Set out below are the formation energy and mean nearest-neighbour distance of 13 crystals that contain oxygen. Every value was calculated with SevenNet 0.13.0, using SevenNet-l3i5. Not all of these crystals need be obtainable in practice, and calculations of this sort cannot settle the matter. Some exist only on paper.

| crystal | structure | formation energy (eV/atom) | mean nearest-neighbour distance (Å) |
|---|---|---|---|
| ZrHfO4 | P-4m2 | −3.40 | 2.0785 |
| La2ScAlO6 | P4/mcc | −3.37 | 2.0635 |
| Sc3InO6 | R3 | −3.02 | 2.0884 |
| HfTiSi2O8 | I-4m2 | −2.97 | 1.7098 |
| SrLi2TaNbO7 | I4mm | −2.71 | 2.0496 |
| Zr2TiPb3O9 | Amm2 | −2.38 | 2.0774 |
| Ca3LiRuO6 | R-3c | −2.25 | 2.0998 |
| HfSn3O8 | C222 | −2.06 | 2.0746 |
| Mg2CdO3 | P3m1 | −2.03 | 2.0229 |
| SiGeSn2O8 | C2/m | −1.79 | 1.8887 |
| ZnSn2O5 | Cmcm | −1.53 | 2.0354 |
| RbRu2SbO6 | P4/mmm | −0.91 | 2.1297 |
| LiAu3O2 | R-3m | −0.47 | 1.9422 |

The extremes of formation energy are found in LiAu3O2 (−0.47 eV/atom) and ZrHfO4 (−3.40 eV/atom). Knowing the mean nearest-neighbour distance of a crystal in this set would tell one little about its formation energy. With mean nearest-neighbour distances of 2.0496 Å and 2.0354 Å, SrLi2TaNbO7 and ZnSn2O5 are hardly distinguishable in this respect, yet the formation energy is −2.71 eV/atom for the one and −1.53 eV/atom for the other.